Listed below are 10 crystals of space group P3m1 together with their transverse speed of sound and volume per atom. These quantities were computed with PET-MAD-S 1.6, and the calculations were run in UPET 0.3.1.

| crystal | transverse speed of sound (km/s) | volume per atom (Å³) |
|---|---|---|
| La2Au2GePb | 1.57 | 25.77 |
| Zn2CdTe2Se | 1.88 | 28.58 |
| Al2BiAs | 2.40 | 27.41 |
| AlGa2SbAs2 | 2.72 | 24.82 |
| Ge7C | 2.97 | 20.08 |
| Al3CuPt | 3.32 | 15.39 |
| TaAlCN | 3.40 | 12.50 |
| ZrHfTiN3 | 3.97 | 11.14 |
| Si4GeC | 4.43 | 17.13 |
| InB3N4 | 5.15 | 7.95 |

Crystals with a higher transverse speed of sound generally have a smaller volume per atom, although the relation is not strict. A counterexample is provided by Si4GeC and TaAlCN. With a transverse speed of sound of 4.43 km/s, Si4GeC exceeds the 3.40 km/s of TaAlCN in this respect, yet its volume per atom is larger: 17.13 Å³, as opposed to 12.50 Å³ for TaAlCN.

The transverse speed of sound ranges from 1.57 km/s for La2Au2GePb to 5.15 km/s for InB3N4. Among the crystals in the table, 3 contain nitrogen. Their mean transverse speed of sound is 4.17 km/s, compared with 2.76 km/s for the remainder.